Crystals that contain silver and their Fermi velocities

Below are 8 crystals that contain silver. The columns give their Fermi velocities. These values come from LDA calculations in FLEUR MaX-R8.1. The geometry of each crystal was first relaxed with PBE. The mean atomic mass is not a calculated result. It follows from the formula.

| crystal | structure | mean Fermi velocity (×10⁵ m/s) | mean atomic mass (u) |
|---|---|---|---|
| GaAgO2 | P3m1 | 1.275 | 52.40 |
| Al2CuAg | P4/mmm | 9.261 | 56.34 |
| CuAgO | half-Heusler | 1.269 | 62.47 |
| AlNiCuAg | F-43m | 7.933 | 64.27 |
| AlCuAg | R3m | 9.599 | 66.13 |
| GaCuAg | R3m | 10.263 | 80.38 |
| InCuAg | R3m | 10.768 | 95.41 |
| InCdAg2 | Pmm2 | 11.295 | 110.74 |

The Fermi velocity ranges from 1.269 ×10⁵ m/s to 11.295 ×10⁵ m/s. The low end is CuAgO. The high end is InCdAg2. Crystals with a higher mean atomic mass mostly have a higher Fermi velocity as well. This is a tendency, not a strict rule. An exception: CuAgO has a mean atomic mass of 62.47 u, above the 52.40 u of GaAgO2. Its Fermi velocity, 1.269 ×10⁵ m/s, is lower than the 1.275 ×10⁵ m/s of GaAgO2. Only one element differs along AlCuAg 9.599 ×10⁵ m/s, GaCuAg 10.263 ×10⁵ m/s, InCuAg 10.768 ×10⁵ m/s. It moves down the periodic table within its group. The Fermi velocity goes up each time.